# Calculated layer spacing and band gap of sheets that contain antimony

Using CP2K at the PBE+D4 level, the layer spacing and band gap were obtained for 9 sheets that contain antimony. They are listed below.

| crystal | form | layer spacing (Å) | band gap (eV) |
|---|---|---|---|
| SbPO4 | 2 layers | 5.101 | 3.71 |
| Bi3SbTe6 | 2 layers | 10.167 | 0.53 |
| BiSbTe2Se | 2 layers | 9.928 | 0.46 |
| InSbSe3 | 2 layers | 9.281 | 0.46 |
| Sb2Te2Se | 2 layers | 10.129 | 0.46 |
| BiSbTe3 | 2 layers | 10.108 | 0.42 |
| Bi2SbAsTe5Se | 2 layers | 9.952 | 0.36 |
| Bi2Sb2Te3Se3 | 2 layers | 9.901 | 0.29 |
| GaSbTeSe2 | 3 layers | 9.425 | 0.00 |

Of all the entries, Bi3SbTe6 has the largest layer spacing, at 10.167 Å. The smallest is that of SbPO4, at 5.101 Å. No clear link between the layer spacing and the band gap can be seen here. Averaged over the 5 crystals that contain bismuth, the layer spacing is 10.011 Å, against 8.484 Å for the rest.